Maximum zone-centre phonon frequency without LO shift, bulk modulus and minimum direct gap for a set of crystals of space group P2_1/c

Calculations with r2SCAN in the unnamed code give the maximum zone-centre phonon frequency without LO shift, bulk modulus and minimum direct gap for each of the 6 crystals of space group P2_1/c in the table.

```
crystal   max. phonon at Γ, no LO shift (cm⁻¹)  bulk modulus (GPa)  minimum direct gap (eV)
ZrO2                                       748              189.53                     4.20
RbSeCF3                                   1063               11.07                     4.33
HfO2                                       770              206.37                     4.67
La2YScO6                                   635              155.89                     4.78
GeSnO4                                     803              251.56                     1.92
HfGeO4                                     813              232.84                     3.33
```

- As a tendency, a higher bulk modulus goes with a smaller minimum direct gap. A few crystals may depart from it.
- Compare HfO2 with ZrO2: the bulk modulus is higher for HfO2 (206.37 GPa) than for ZrO2 (189.53 GPa), while the minimum direct gap of HfO2 (4.67 eV) is larger than that of ZrO2 (4.20 eV). This is an exception to the tendency.
- The bulk modulus ranges from 11.07 GPa for RbSeCF3 to 251.56 GPa for GeSnO4.